## Ionisation energy, surface energy and minimum direct gap of films that contain boron

This table covers 15 films that contain boron. Its columns give the ionisation energy, surface energy and minimum direct gap, computed with PBEsol using Quantum ESPRESSO.

| crystal | crystal structure | film | ionisation energy (eV) | surface energy (J/m²) | minimum direct gap (eV) |
|---|---|---|---|---|---|
| Sr2MgB2S6(100) | C2/m | 4.8 Å | 4.370 | 0.53 | 1.99 |
| GaB2As3(110) | Cmc2_1 | 16.1 Å | 4.725 | 0.94 | 1.20 |
| GaBSbN(11-20) | P3m1 | 3.4 Å | 4.765 | 0.18 | 1.45 |
| B3Sb2As(100) | Imm2 | 7.2 Å | 4.957 | 1.39 | 0.44 |
| AlGa2B3N6(010) | Cm | 4.3 Å | 4.982 | 1.49 | 0.61 |
| In2BAs3(100) | Imm2 | 3.9 Å | 5.004 | 0.41 | 1.30 |
| AlBPN(11-20) | R3m | 9.5 Å | 5.056 | 1.63 | 1.24 |
| AlBN2(11-20) | R3m | 8.5 Å | 5.074 | 1.39 | 2.55 |
| GaBP2(11-20) | P3m1 | 7.0 Å | 5.184 | 0.63 | 1.13 |
| AlB2N3(100) | I-4m2 | 6.8 Å | 5.390 | 2.29 | 1.38 |
| BP(110) | zinc blende | 16.0 Å | 5.482 | 2.22 | 1.39 |
| GaB2N3(100) | Imm2 | 6.8 Å | 5.775 | 1.80 | 2.26 |
| LiBeBO3(010) | P-1 | 4.0 Å | 5.907 | 1.33 | 4.48 |
| ZrBN2Cl(100) | I-4m2 | 5.9 Å | 6.028 | 0.77 | 2.02 |
| GaBSO2(010) | Ima2 | 9.0 Å | 6.289 | 0.47 | 1.27 |

The ionisation energy and the surface energy do not track each other here. Knowing one tells you little about the other. AlB2N3(100) has the highest surface energy here, 2.29 J/m². GaBSbN(11-20) has the lowest, 0.18 J/m².